## Gap between filled and empty levels and maximum atomic spin moment across nitrogen-doped crystals

Below are 9 nitrogen-doped crystals with their gap between filled and empty levels and maximum atomic spin moment, calculated with HSE06 using VASP 6.6.1. All structures had been relaxed with PBE before these calculations.

\begin{tabular}{lrrrr}
\hline
crystal & crystal structure & defect & gap between filled and empty levels (eV) & max. spin moment of an atom (μB) \\
\hline
Si4PbC5 & R3m & N-doped, cell of 30 atoms & 0.300 & 0.14 \\
MgSeO & R3 & N-doped, cell of 24 atoms & 0.000 & 0.25 \\
MgZn3O4 & P3m1 & N-doped, cell of 32 atoms & 0.000 & 0.46 \\
MgZn2CdO4 & P3m1 & N-doped, cell of 32 atoms & 0.000 & 0.46 \\
MgZnO2 & R-3m & N-doped, cell of 28 atoms & 1.386 & 0.47 \\
Ba2ZnMoO6 & Fm-3m & N-doped, cell of 40 atoms & 0.770 & 0.50 \\
CeO2 & I4/mmm & N-doped, +1.6\% biaxial strain in the (001) plane, cell of 24 atoms & 1.903 & 0.54 \\
SrGePbO4 & P2\_12\_12\_1 & N-doped, cell of 28 atoms & 1.661 & 0.57 \\
SnSiO4 & C222\_1 & N-doped, cell of 24 atoms & 3.128 & 0.60 \\
\hline
\end{tabular}

The mean gap between filled and empty levels is 0.346 eV among the 4 crystals that contain magnesium and 1.552 eV among the others. On the whole, the gap between filled and empty levels and the maximum atomic spin moment rise together, though not in every case. N-doped Si4PbC5 and N-doped MgZn3O4 run the other way. The gap between filled and empty levels of N-doped Si4PbC5, at 0.300 eV, is larger than the 0.000 eV of N-doped MgZn3O4, yet the maximum atomic spin moment of N-doped Si4PbC5 is smaller, at 0.14 μB against 0.46 μB.